This covers 9 crystals of space group Immm. For each one the table gives minimum optical phonon frequency, transverse speed of sound and Poisson's ratio, calculated with MACE-MPA-0 in MACE 0.3.16.

| crystal | min. optical phonon at Γ (cm⁻¹) | transverse speed of sound (km/s) | Poisson's ratio |
|---|---|---|---|
| TaNbAl2O8 | -77.2 | 4.236 | 0.27 |
| TaNbCoRu5 | -25.7 | 2.926 | 0.33 |
| HfSi2SnO8 | 68.3 | 4.431 | 0.26 |
| HfSi2GeO8 | 88.6 | 4.715 | 0.25 |
| Zr2Hf3CN4 | 102.7 | 3.808 | 0.26 |
| LuIn2N3 | 105.4 | 3.245 | 0.25 |
| LuY2N3 | 125.1 | 4.029 | 0.19 |
| ZrTi4N5 | 135.2 | 4.915 | 0.26 |
| TaNb2Al9 | 155.7 | 4.608 | 0.21 |

If you sort by minimum optical phonon frequency, the Poisson's ratio mostly drops as you go. A higher minimum optical phonon frequency tends to mean a lower Poisson's ratio. Compare ZrTi4N5 with HfSi2GeO8. ZrTi4N5 has a higher minimum optical phonon frequency (135.2 cm⁻¹ against 88.6 cm⁻¹). Its Poisson's ratio, though, is higher: 0.26 against 0.25. The 3 crystals that contain niobium have a mean minimum optical phonon frequency of 17.6 cm⁻¹. The others average 104.2 cm⁻¹. In the phonon table, a negative frequency stands for an imaginary one. It means the structure is not stable in this form.